Using UPET 0.3.1 with PET-OMat-S, the distance to the site's neighbours and change in volume per atom were computed for 12 point defects in crystals that contain hafnium. The table below summarises the results.

| crystal | crystal structure | defect | mean distance to neighbours (Å) | change in volume (%) |
|---|---|---|---|---|
| Zr2Hf3N5 | R-3m | 20% Cl | 2.900 | 12.4 |
| Hf3Ti2N5 | R-3m | 25% Sn | 3.018 | 10.3 |
| HfTiN2 | Pmmn | Pb-doped, cell of 32 atoms | 2.413 | 4.1 |
| CaHfCu7Hg3 | Pm | 14.3% Ag | 2.840 | 3.4 |
| HfZn2SnO6 | R3 | 12.5% Ag | 2.212 | 1.6 |
| Hf2CN | R-3m | 12.5% Sn | 2.337 | 1.3 |
| Zr5HfN6 | C2/m | 8.33% C | 2.282 | 0.7 |
| Zr3HfC3N | R3m | Na-doped, cell of 32 atoms | 2.422 | 0.5 |
| HfTi3O8 | C222 | N-doped, cell of 36 atoms | 1.970 | 0.5 |
| HfC | I4/mmm | B-doped, −0.8% biaxial strain in the (001) plane, cell of 32 atoms | 2.354 | 0.3 |
| HfTi2MoN4 | P3m1 | Nb-doped, cell of 32 atoms | 2.229 | -0.4 |
| HfSiO4 | I4_1/amd | 25% V | 2.151 | -1.9 |

Of the crystals in the table, Hf3Ti2N5 with 25% Sn had the largest distance to the site's neighbours, at 3.018 Å, and N-doped HfTi3O8 the smallest, at 1.970 Å. Crystals with a larger change in volume per atom tended to have a larger distance to the site's neighbours as well. Compared with B-doped HfC, HfZn2SnO6 with 12.5% Ag had a larger change in volume per atom, 1.6 % against 0.3 %, and yet a smaller distance to the site's neighbours, 2.212 Å against 2.354 Å, contrary to the tendency. A mean distance to the site's neighbours of 2.111 Å was found for the 3 crystals that contain oxygen, against 2.533 Å for the rest.